## Table of elastic constant C13, elastic constant C33 and elastic constant C12 for crystals of three elements

Below are calculated elastic constant C13, elastic constant C33 and elastic constant C12 for 19 crystals of three elements. Method: MACE-MPA-0, program: MACE 0.3.16. Mean atomic mass comes from the formula alone, not from the calculations.

```
crystal,structure,mean atomic mass (u),C13 (GPa),C33 (GPa),C12 (GPa)
NiCuSn2,P3m1,89.9,57,146.54,78.36
TiTaAl2,P4/mmm,70.7,114,204.28,73.42
Cu2ICl,R-3m,72.4,32,67.55,41.75
Ga3Sb2As,I-4m2,87.9,40,73.94,18.68
Cr3Co3Bi2,P-6m2,93.8,39,179.84,39.86
ZrNiSi2,P4/mmm,51.5,130,261.47,143.33
Fe2NiRu,P4/mmm,67.9,142,227.53,202.13
Fe9Pd2Pt,P4/mmm,75.9,139,163.91,136.87
InNi2Cu,P4/mmm,73.9,123,166.78,94.43
BaLi4N2,I4_1/amd,27.6,20,105.37,16.98
Nb2SiN3,P-3m1,42.7,154,506.72,255.94
V2InN,P6_3/mmc,57.7,73,266.12,51.87
HfTiS4,P-4m2,59.1,57,112.19,118.45
Ta3V3N4,P4mm,75.2,169,346.90,232.62
ZnCd2N2,I4/mmm,63.6,57,190.09,88.26
GaInP2,R3m,61.6,42,135.64,46.79
AlGa2Sb3,P3m1,88.6,27,97.60,33.78
In2Ni3Au,P-6m2,100.4,48,183.56,81.55
HfVN2,P4/mmm,64.4,144,406.50,177.49
```

Of all the crystals here, Cu2ICl has the lowest elastic constant C33, 67.55 GPa, and Nb2SiN3 the highest, 506.72 GPa. On the whole, elastic constant C13 goes up with elastic constant C33: where the elastic constant C33 is higher, the elastic constant C13 tends to be higher too.

This does not hold for Cr3Co3Bi2 and HfTiS4, though: the elastic constant C33 of Cr3Co3Bi2 is higher (179.84 GPa compared with 112.19 GPa), yet its elastic constant C13 is lower than that of HfTiS4 (39 GPa compared with 57 GPa). Mean elastic constant C33: 339.84 GPa for the 3 crystals that contain vanadium, 176.44 GPa for all others.